This table gathers band gap, ionisation energy and electron affinity for 14 films with (11-20) faces that contain tellurium. All of them came from HSE06 calculations run in VASP 6.6.1. The calculations started from structures that had already been relaxed with r2SCAN.

| crystal | crystal structure | film | band gap (eV) | ionisation energy (eV) | electron affinity (eV) |
|---|---|---|---|---|---|
| MgHg2Te2S(11-20) | P3m1 | 6.7 Å | 1.8 | 5.85 | 4.0 |
| Zn2TeSe(11-20) | R3m | 8.3 Å | 2.7 | 5.97 | 3.3 |
| PbTe(11-20) | NiAs type | 13.5 Å | 1.0 | 4.71 | 3.7 |
| Cd2TeS(11-20) | R3m | 6.5 Å | 2.4 | 6.04 | 3.7 |
| MgZnCd3Te5(11-20) | R3m | 4.5 Å | 3.0 | 6.01 | 3.1 |
| Pb2TeS(11-20) | R-3m | 6.5 Å | 0.2 | 4.60 | 4.4 |
| GeSn4Te4Se(11-20) | R3m | 8.7 Å | 1.1 | 4.92 | 3.9 |
| Zn4HgTe5(11-20) | R3m | 8.7 Å | 2.2 | 5.65 | 3.5 |
| ZnCd4Te4Se(11-20) | R3m | 8.9 Å | 2.2 | 5.87 | 3.7 |
| MgTe(11-20) | wurtzite | 13.8 Å | 3.4 | 6.41 | 3.0 |
| Mg2Cd3Te5(11-20) | R3m | 4.6 Å | 3.1 | 6.13 | 3.1 |
| ZnHg4Te5(11-20) | R3m | 6.8 Å | 1.5 | 5.43 | 3.9 |
| GaHgSbTe(11-20) | R3m | 4.4 Å | 1.8 | 5.47 | 3.6 |
| HgCdTe2(11-20) | R3m | 4.7 Å | 2.3 | 5.66 | 3.4 |

No crystal in the table exceeded the electron affinity of Pb2TeS(11-20), which came to 4.4 eV, and none fell below the 3.0 eV of MgTe(11-20). Crystals with a larger electron affinity mostly had a smaller band gap.

A counterexample came from MgHg2Te2S(11-20) and PbTe(11-20): with 4.0 eV the electron affinity of MgHg2Te2S(11-20) was larger than the 3.7 eV of PbTe(11-20), but its band gap of 1.8 eV was larger than 1.0 eV. For the 3 crystals that contain sulfur, the average electron affinity was 4.0 eV. The remaining crystals averaged 3.5 eV.